## Calculated band gap, density and volume per atom of crystals of 5 elements

Here we have 11 crystals of 5 elements. For each one the table gives the band gap, density and volume per atom. These are calculated values, from r2SCAN runs in the unnamed plane-wave code.

\begin{tabular}{lrrrr}
\hline
crystal & structure & band gap (eV) & density (g/cm³) & volume per atom (Å³) \\
\hline
Ba3SrZr2Sn2O12 & I4mm & 3.11 & 6.4 & 14.3 \\
SrCaZrTiO6 & P-42\_1m & 2.51 & 4.8 & 12.5 \\
Ag10P2S8I3Cl & Cm & 1.50 & 5.4 & 23.4 \\
AlGaCu2Te2Se2 & C2 & 0.85 & 5.4 & 24.5 \\
Cs4GeSnI11Cl & Cm & 0.24 & 4.5 & 44.4 \\
Zr2WMoSi4Ge4 & Pmm2 & 0.00 & 7.6 & 15.7 \\
AlIn6BP6N2 & Imm2 & 0.00 & 4.8 & 20.4 \\
In2Cu2TeSeS2 & P1 & 0.00 & 5.4 & 24.2 \\
Ta3Nb4VC5N3 & Cm & 0.00 & 10.1 & 11.0 \\
TaWMo2CN3 & P3m1 & 0.00 & 12.3 & 10.3 \\
ZrHf3WMoN6 & R3 & 0.00 & 12.1 & 11.4 \\
\hline
\end{tabular}

A rough rule holds in this set. A higher density tends to come with a smaller volume per atom. Treat it as a tendency only. Here is a case that breaks the rule. Ag10P2S8I3Cl has a density of 5.4 g/cm³, SrCaZrTiO6 one of 4.8 g/cm³. So the density is higher for Ag10P2S8I3Cl. Its volume per atom is 23.4 Å³, though, and that is larger than 12.5 Å³ for SrCaZrTiO6. Why is Ag10P2S8I3Cl the denser one? Not because its atoms are packed closer. Its volume per atom is in fact larger. Its atoms are simply heavier, with a mean mass of 76 u against 36 u for SrCaZrTiO6. In this set, TaWMo2CN3 has the highest density: 12.3 g/cm³. Cs4GeSnI11Cl lies at the other end, with 4.5 g/cm³. The mean density is 10.7 g/cm³ for the 3 crystals that contain molybdenum. It is 5.8 g/cm³ for the others in the table.